Calculations with PET-MAD-S 1.6 in UPET were carried out for 18 crystals that contain niobium. The table gives the resulting Poisson's ratio, Young's modulus and volume per atom.

\begin{tabular}{lrrr}
\hline
crystal & Poisson's ratio & Young's modulus (GPa) & volume per atom (Å³) \\
\hline
TaNb2W (Heusler) & 0.3700 & 116.3 & 17.5 \\
NbS (I4\_1md) & 0.3313 & 175.7 & 15.7 \\
NbMoO4 (Pmn2\_1) & 0.3214 & 239.4 & 11.4 \\
TaNbMo2 (P2/m) & 0.3163 & 170.1 & 16.8 \\
Ti2Nb2CN3 (I4/mmm) & 0.2838 & 343.2 & 10.4 \\
Nb2W2CN (P4mm) & 0.2802 & 351.1 & 12.8 \\
NbMo4 (Fmmm) & 0.2766 & 222.3 & 16.2 \\
Ta3NbC4 (Cmmm) & 0.2681 & 345.2 & 11.1 \\
HfNbC2 (P-6m2) & 0.2642 & 322.4 & 11.9 \\
Nb3Al2W3 (Pmm2) & 0.2526 & 258.2 & 16.3 \\
NbMoN2 (P-31m) & 0.2436 & 453.9 & 10.4 \\
TaNb2V3N6 (P-6) & 0.2436 & 465.6 & 10.5 \\
Ta2NbN3 (P-62c) & 0.2412 & 420.4 & 11.5 \\
Ta2Nb2PN3 (C2) & 0.2338 & 426.9 & 12.2 \\
Ta5NbN6 (P-62m) & 0.2336 & 442.7 & 11.4 \\
Zr2HfNbN4 (P-6m2) & 0.2053 & 420.2 & 11.5 \\
TiNb2MoS8 (Pm) & 0.1699 & 149.7 & 19.1 \\
Ta2NbWSe8 (P2/m) & 0.1134 & 125.6 & 22.1 \\
\hline
\end{tabular}

On the whole, the Young's modulus is lower where the volume per atom is larger, though the tendency is not strict. Nb2W2CN and NbMoO4 run against this tendency. Nb2W2CN has the larger volume per atom of the two (12.8 Å³ against 11.4 Å³), yet its Young's modulus is higher (351.1 GPa against 239.4 GPa). The same departure is seen for Ta2Nb2PN3 relative to Ti2Nb2CN3. Although Ta2Nb2PN3 has the larger volume per atom (12.2 Å³ against 10.4 Å³ for Ti2Nb2CN3), its Young's modulus, 426.9 GPa, is higher than that of Ti2Nb2CN3, which is 343.2 GPa. Although the volume per atom is almost identical for NbMoO4 and Ta2NbN3, at 11.4 Å³ and 11.5 Å³, their Young's modulus differs markedly: 239.4 GPa against 420.4 GPa. Averaged over the 8 crystals that contain nitrogen, the volume per atom is 11.3 Å³. For the others the average is 15.8 Å³.